For 6 point defects in crystals that contain oxygen, the table lists change in volume per atom, gap between filled and empty levels and distance to the site's neighbours. These are calculated values, obtained with PBEsol in GPAW 26.7.0.

```
crystal    crystal structure                      defect  change in volume (%)  gap between filled and empty levels (eV)  mean distance to neighbours (Å)
SrHfO3      cubic perovskite  Ti-doped, cell of 40 atoms                -1.799                                     2.893                           1.9835
CaCO3                   R-3c                      25% Al                 3.958                                     0.000                           1.7069
GeSnO4                  Cmmm  In-doped, cell of 24 atoms                 1.527                                     0.000                           2.1090
TiGe3O8                 C2/m                     4.17% N                 0.583                                     0.772                           1.9438
LuScTi2O7                 C2                       25% V                -0.681                                     0.096                           1.8100
NbVMoO8                   Cm                     12.5% F                 1.241                                     0.000                           2.0943
```

Broadly, the larger the gap between filled and empty levels, the smaller the change in volume per atom, though the rule is not strict. There are exceptions, such as TiGe3O8 with 4.17% N compared with LuScTi2O7 with 25% V. The gap between filled and empty levels is larger for TiGe3O8 with 4.17% N, at 0.772 eV rather than 0.096 eV, and yet the change in volume per atom is larger, at 0.583 % rather than -0.681 %.